## Table of electron affinity and band gap for sheets that contain gallium

The table below gives the electron affinity and band gap of 10 sheets that contain gallium, as calculated with HSE06@PBE in GPAW 26.7.0. The calculations were done on structures that had previously been relaxed with PBE+D3(BJ).

```
crystal,form,electron affinity (eV),band gap (eV)
GaTe,"turned 180°, Te over Te",3.643,1.7
Ga2In2TeS3,2 layers,4.073,1.7
GaIn3Se3S,2 layers,4.335,1.7
Ga4TeSe2S,2 layers,3.581,2.1
GaSe,"turned 180°, Se over Ga",3.624,2.3
GaAgBr4,2 layers,4.575,2.4
Ga3InSe2S2,single layer,3.631,2.8
GaS,"turned 180°, S over a hollow",3.631,2.8
GaTeCl,3 layers,4.069,2.9
LiGaCl4,3 layers,4.172,4.6
```

No clear relation between the electron affinity and the band gap can be seen in this table. Similar values of electron affinity, 4.073 eV for Ga2In2TeS3 and 4.069 eV for GaTeCl, go here with clearly different band gaps: 1.7 eV and 2.9 eV.